## Electron affinity, mean nearest-neighbour distance and ionisation energy across a set of films with (010) faces

Using the unnamed code with PBEsol, the electron affinity, mean nearest-neighbour distance and ionisation energy were calculated for 9 films with (010) faces, and the results are gathered in the table.

| crystal | crystal structure | film | electron affinity (eV) | mean nearest-neighbour distance (Å) | ionisation energy (eV) |
|---|---|---|---|---|---|
| Y2Hf2O7(010) | C2/m | 14.1 Å | 2.1 | 2.0032 | 5.65 |
| ZrHfO4(010) | Pmmn | 7.2 Å | 2.4 | 2.0064 | 5.88 |
| AlIn2P3(010) | Imm2 | 6.1 Å | 4.7 | 2.4388 | 5.27 |
| AlGaIn3As5(010) | Cm | 4.2 Å | 3.6 | 2.4661 | 5.23 |
| In3AsP2(010) | Imm2 | 6.3 Å | 4.7 | 2.5505 | 5.03 |
| Ga10Hg5Te4Se6(010) | – | 9 Å, Te at the surface | 4.2 | 2.5890 | 4.76 |
| Ge3SnTe2Se2(010) | Cm | 8.2 Å | 4.1 | 2.6520 | 4.65 |
| TlAgTe(010) | Pnma | 4.8 Å | 3.6 | 2.8479 | 4.00 |
| InTlI2(010) | – | 12 Å, Tl at the surface | 2.9 | 3.2296 | 4.18 |

Looking down the table, the crystals with a larger mean nearest-neighbour distance mostly show a lower ionisation energy. ZrHfO4(010) does not fit this tendency: its mean nearest-neighbour distance is larger than that of Y2Hf2O7(010) (2.0064 Å against 2.0032 Å), yet its ionisation energy is higher (5.88 eV against 5.65 eV). On average, the ionisation energy comes to 4.47 eV for the 3 crystals that contain tellurium and to 5.21 eV for the others. Among these crystals, ZrHfO4(010) has the highest ionisation energy at 5.88 eV, while TlAgTe(010) has the lowest at 4.00 eV.